For 18 crystals that contain tellurium, the table gives the minimum optical phonon frequency, maximum zone-centre phonon frequency without LO shift and formation energy as obtained from r2SCAN calculations carried out with the unnamed code.

```
crystal	structure	min. optical phonon at Γ (cm⁻¹)	max. phonon at Γ, no LO shift (cm⁻¹)	formation energy (eV/atom)
BaLiBiTeO6	F-43m	-234.2	736	-1.7566
Mg2Zn2TeS3	P3m1	40.1	402	-1.0899
Mg3TeS2	P3m1	49.0	377	-1.4014
Al2CuAsTe2	I-4m2	58.8	369	-0.4790
NaAlTe2	I-42d	40.3	330	-0.8388
AlGaCu2Te2Se2	C2	60.3	329	-0.4997
MgZn3Te2Se2	P3m1	35.3	324	-0.7737
Mg2AlAgTe4	I-42m	40.6	307	-0.7455
Mg2AlAuTe4	I-42m	27.1	306	-0.6925
Mg4TeSe3	Pm-3m	63.5	272	-1.2967
CdCu2GeTe4	I-42m	43.9	222	-0.2284
Cu2GeTe3	Imm2	48.7	220	-0.1192
MgPb3Te2Se2	R3m	35.5	212	-0.7138
Zn3CdTe4	Pmm2	40.0	184	-0.5565
ZnCd3Te4	P3m1	24.6	179	-0.5460
CdHgTeSe	P3m1	21.4	172	-0.4066
TlCuTe2	I-42d	37.9	168	-0.1762
Cd3Hg2Te5	R3m	17.7	153	-0.4183
```

The formation energy and the maximum zone-centre phonon frequency without LO shift run roughly against each other: a higher formation energy usually comes with a lower maximum zone-centre phonon frequency without LO shift. Al2CuAsTe2 and Mg4TeSe3 go against this trend. Al2CuAsTe2 has the higher formation energy of the two (−0.4790 eV/atom against −1.2967 eV/atom), yet its maximum zone-centre phonon frequency without LO shift, 369 cm⁻¹, is higher than that of Mg4TeSe3, 272 cm⁻¹. When reading the phonon table, keep in mind that a negative value is the usual way of writing an imaginary frequency. Even a single one is enough to conclude that the structure is not stable in this form.